### The maximum atomic spin moments of crystals that contain sodium

The table below gives the maximum atomic spin moments of 7 crystals that contain sodium, calculated with LDA in Quantum ESPRESSO. The structures used had previously been relaxed with PBE. The mean atomic mass requires no calculation, being determined by the formula.

```json
[
  {"crystal": "K2NaCrF6 (Fm-3m)", "mean atomic mass (u)": 26.72, "max. spin moment of an atom (μB)": 2.4},
  {"crystal": "Na2VNiO4 (C2/m)", "mean atomic mass (u)": 27.45, "max. spin moment of an atom (μB)": 1.3},
  {"crystal": "NaLiFe4O6 (P-3m1)", "mean atomic mass (u)": 29.11, "max. spin moment of an atom (μB)": 3.6},
  {"crystal": "NaLiNi4O6 (P-3m1)", "mean atomic mass (u)": 30.06, "max. spin moment of an atom (μB)": 0.8},
  {"crystal": "Na2Ti3Cl8 (R-3m)", "mean atomic mass (u)": 36.40, "max. spin moment of an atom (μB)": 1.4},
  {"crystal": "NaCoCuS2 (P3m1)", "mean atomic mass (u)": 41.92, "max. spin moment of an atom (μB)": 1.8},
  {"crystal": "Cs2NaCrF6 (Fm-3m)", "mean atomic mass (u)": 45.48, "max. spin moment of an atom (μB)": 2.4}
]
```

Of the crystals listed, NaLiFe4O6 has the largest maximum atomic spin moment (3.6 μB) and NaLiNi4O6 the smallest maximum atomic spin moment (0.8 μB). Judged from this table, maximum atomic spin moment and mean atomic mass are not related in any obvious manner.